### Electron affinity, band gap and ionisation energy of films that contain germanium

Listed below are the electron affinity, band gap and ionisation energy of 8 films that contain germanium. The values were calculated with CP2K at the rev-vdW-DF2 level. Prior to these calculations, all structures were relaxed with PBE.

| crystal | crystal structure | film | electron affinity (eV) | band gap (eV) | ionisation energy (eV) |
|---|---|---|---|---|---|
| Ge3TeSeS(010) | Cm | 8.0 Å | 4.38 | 0.77 | 5.14 |
| SnGeSiC(11-20) | P3m1 | 7.5 Å | 4.26 | 0.17 | 4.43 |
| Si2Ge2SnC(100) | Imm2 | 3.8 Å | 4.22 | 0.85 | 5.08 |
| Si3Ge3SnC(010) | Cm | 3.8 Å | 4.05 | 0.71 | 4.76 |
| Ge5Sn(11-20) | P3m1 | 6.3 Å, H-capped | 3.89 | 0.93 | 4.82 |
| SiGe(001) | Pnma | 6.8 Å, H-capped | 3.73 | 0.96 | 4.68 |
| SiGe2Sn(11-20) | P3m1 | 8.3 Å, H-capped | 3.60 | 1.25 | 4.85 |
| Si2Ge3Sn(100) | Pmn2_1 | 8.2 Å, H-capped | 3.56 | 1.23 | 4.79 |

As a general tendency, crystals whose electron affinity is larger have a smaller band gap. An exception is provided by Ge3TeSeS(010) and SnGeSiC(11-20): Ge3TeSeS(010) has the larger electron affinity (4.38 eV against 4.26 eV), yet its band gap is larger (0.77 eV against 0.17 eV). The 3 crystals that contain carbon show a mean band gap of 0.58 eV, compared with 1.03 eV for the remaining ones.